Crystals of four elements: band gaps

For 10 crystals of four elements, we calculated the band gaps with MS2, using GPAW. The results are collected in the table that follows. The atomic positions and cell shapes come from an earlier relaxation with rev-vdW-DF2, a different method from the one used for the values themselves. Unlike the other columns, the mean atomic mass requires no calculation of the crystal. The formula alone fixes it.

```
crystal	structure	band gap (eV)	mean atomic mass (u)
HfWTe2S2	P-6m2	0.00	113.61
ZrPt2SnS8	P2	1.49	71.38
CdGeSb2Te5	P3m1	0.17	118.51
NbWSe2S2	P3m1	0.00	83.13
WMo3Te7Se	P3m1	0.51	120.32
PtMoSnSe6	R3	0.00	98.17
WMo3Te4S4	Pm	0.63	92.53
GeBi2Sb2Te7	P-3m1	0.27	135.61
WMoTe3Se	P3m1	0.68	123.59
Ga2GeSb2Te7	P-3m1	0.00	112.40
```

The band gap does not appear to follow the mean atomic mass in any clear way for this set of crystals.